### Computed band gap and maximum atomic spin moment of crystals of space group Fm-3m that contain fluorine

For 6 crystals of space group Fm-3m that contain fluorine we calculated the band gap and maximum atomic spin moment with HSE06 in VASP 6.6.1, and the results are gathered in the table below. These calculations start from structures that had already been relaxed with PBEsol. The mean atomic mass in the table was not calculated but simply worked out from each formula.

```
crystal    band gap (eV)  mean atomic mass (u)  max. spin moment of an atom (μB)
Cs2NaFeF6          5.136                  45.9                              4.34
Rb2MnF6            5.590                  37.8                              2.89
K2MnF6             5.543                  27.5                              2.89
Na2MnF6            5.440                  23.9                              2.88
Cs2KCrF6           5.962                  47.1                              2.86
Rb2KCrF6           6.034                  37.6                              2.86
```

The largest band gap in the table belongs to Rb2KCrF6 (6.034 eV), and the smallest to Cs2NaFeF6 (5.136 eV). On the whole, the band gap runs against the maximum atomic spin moment: where the maximum atomic spin moment is larger, the band gap tends to be smaller. One exception to this is Rb2MnF6, which has a larger maximum atomic spin moment than Na2MnF6 (2.89 μB against 2.88 μB), yet its band gap of 5.590 eV is larger than the 5.440 eV of Na2MnF6.

The calculations cannot confirm that all of these crystals can be produced, and some of them have so far existed only on paper.